## Results for crystals of four elements: heat capacity at 300 K, Grüneisen parameter, entropy at 298 K and volume per atom

Here we collect heat capacity at 300 K, Grüneisen parameter, entropy at 298 K and volume per atom of 10 crystals of four elements, each value calculated with PET-OMAD-S using UPET 0.3.1.

| crystal | isobaric heat capacity at 300 K (J/(K·mol of atoms)) | Grüneisen parameter at 300 K | entropy at 298 K (J/(K·mol of atoms)) | volume per atom (Å³) |
|---|---|---|---|---|
| TaNbRuW (F-43m) | 23.9 | 1.92 | 33.3 | 15.87 |
| Mg2NiAgSb2 (P-4m2) | 24.2 | 1.78 | 34.6 | 20.24 |
| LuY3Ni4Sb4 (P-43m) | 24.2 | 1.72 | 35.1 | 20.39 |
| Mg4Ni3AgSb4 (P-43m) | 24.0 | 1.62 | 33.2 | 19.15 |
| ZrHf3Ni4Sn4 (P-43m) | 23.9 | 1.50 | 33.3 | 18.45 |
| LuYPt2Sb2 (P-4m2) | 24.4 | 1.41 | 39.9 | 22.85 |
| SrAlSiH (P3m1) | 18.7 | 1.33 | 22.7 | 18.37 |
| MgCdGe2O6 (R3) | 18.9 | 1.30 | 17.3 | 10.54 |
| Li4Al4Si3Ge (P-43m) | 21.6 | 1.15 | 21.8 | 17.21 |
| Li2ZnSnS4 (I-42m) | 22.0 | 0.81 | 27.5 | 20.73 |

We see a general tendency for a higher heat capacity at 300 K to go with a larger volume per atom. Compare Mg4Ni3AgSb4 with Li2ZnSnS4: the heat capacity at 300 K of Mg4Ni3AgSb4 is higher (24.0 J/(K·mol of atoms) against 22.0 J/(K·mol of atoms)), and still its volume per atom is smaller, at 19.15 Å³ against 20.73 Å³. The 4 crystals that contain antimony have a mean volume per atom of 20.66 Å³. The others average 16.86 Å³.

Whether each of these crystals can actually be made does not follow from the calculations, and some are known only on paper.